Crystals of space group P6_3/mmc that contain oxygen: Young's modulus, mean nearest-neighbour distance and Debye temperature

I calculated the Young's modulus, mean nearest-neighbour distance and Debye temperature of 9 crystals of space group P6_3/mmc that contain oxygen with SevenNet-0 in SevenNet, and the results are in the table below.

```
crystal    Young's modulus (GPa)  mean nearest-neighbour distance (Å)  elastic Debye temperature (K)
Zn2In2O5                   110.9                               2.0418                            366
LiTaO2                     151.5                               2.1433                            384
KLaO2                       72.9                               2.4650                            312
Sc2Zn2O5                   130.6                               2.0196                            477
Zn2Ga2O5                   124.0                               1.9731                            422
ScAlCd4O7                   70.3                               2.1023                            293
Sr3BPO3                     72.6                               2.0688                            341
Zn2Al2O5                   146.4                               1.9391                            522
InCuO2                      78.7                               1.9386                            298
```

On the whole, the Young's modulus tends to be higher where the Debye temperature is higher. Sc2Zn2O5 and LiTaO2 go against this. The Debye temperature of Sc2Zn2O5 is higher (477 K against 384 K), but its Young's modulus is lower than that of LiTaO2 (130.6 GPa against 151.5 GPa). Of Sr3BPO3 and InCuO2, Sr3BPO3 has the higher Debye temperature, 341 K to 298 K, and still its Young's modulus (72.6 GPa) is lower than that of InCuO2 (78.7 GPa). So this pair breaks the tendency too.